VASP calculations with rev-vdW-DF2 give the extinction coefficient at 589 nm and minimum direct gap listed here for 15 crystals of two elements. The atomic mass column is taken from the chemical formula alone.

| crystal | structure | extinction coefficient at 589 nm | mean atomic mass (u) | minimum direct gap (eV) |
|---|---|---|---|---|
| Te2C | Cmce | 2.11 | 89.07 | 0.547 |
| SiSe2 | CdI2 type | 0.57 | 62.01 | 1.065 |
| AuCl3 | P2_1/c | 1.42 | 75.83 | 1.119 |
| Sb2S3 | Pnma | 1.51 | 67.94 | 1.222 |
| SnS2 | P6_3mc | 0.52 | 60.94 | 1.328 |
| MoSe2 | P6_3/mmc | 1.51 | 84.63 | 1.416 |
| ZrS2 | CdI2 type | 1.75 | 51.78 | 1.450 |
| WSe2 | P6_3/mmc | 0.95 | 113.93 | 1.516 |
| GeH4 | C2/c | 0.06 | 15.33 | 1.603 |
| Se2C | Cmce | 0.22 | 56.65 | 1.884 |
| PbO | Pbcm | 0.03 | 111.60 | 2.211 |
| RuO4 | C2/c | 0.00 | 33.01 | 2.394 |
| MoO3 | P2_1/m | 0.00 | 35.99 | 2.636 |
| GeH4 | P2_12_12_1 | 0.00 | 15.33 | 5.613 |
| CO2 | Cmce | 0.00 | 14.67 | 6.868 |

A smaller minimum direct gap is mostly found in crystals whose extinction coefficient at 589 nm is higher. ZrS2 does not fit this trend. Its extinction coefficient at 589 nm is higher than that of SiSe2 (1.75 against 0.57), yet its minimum direct gap is larger (1.450 eV against 1.065 eV).